This table covers 13 crystals of the NiAs type. For each, it gives the lattice parameter c and mean nearest-neighbour distance. We calculated them with LDA in SIESTA 5.4.2.

| crystal | c (Å) | mean nearest-neighbour distance (Å) |
|---|---|---|
| AlAg | 8.7205 | 2.7479 |
| AlNi | 7.6128 | 2.4505 |
| SbS | 7.9526 | 2.8587 |
| ZnS | 5.7757 | 2.5083 |
| ZrSi | 6.7787 | 2.7084 |
| InBi | 7.8308 | 3.1038 |
| InTe | 7.5306 | 3.0866 |
| VP | 6.2427 | 2.3606 |
| NiSe | 5.0415 | 2.4475 |
| PtSn | 5.4014 | 2.7170 |
| CdS | 6.3369 | 2.6974 |
| HfN | 5.3574 | 2.2351 |
| HfSe | 7.3854 | 2.6944 |

The mean nearest-neighbour distance and the lattice parameter c tend to rise together. A larger mean nearest-neighbour distance usually goes with a larger lattice parameter c. An exception is PtSn. Its mean nearest-neighbour distance of 2.7170 Å is larger than the 2.4505 Å of AlNi. Its lattice parameter c of 5.4014 Å is smaller than the 7.6128 Å of AlNi. The smallest mean nearest-neighbour distance belongs to HfN (2.2351 Å). The largest belongs to InBi (3.1038 Å).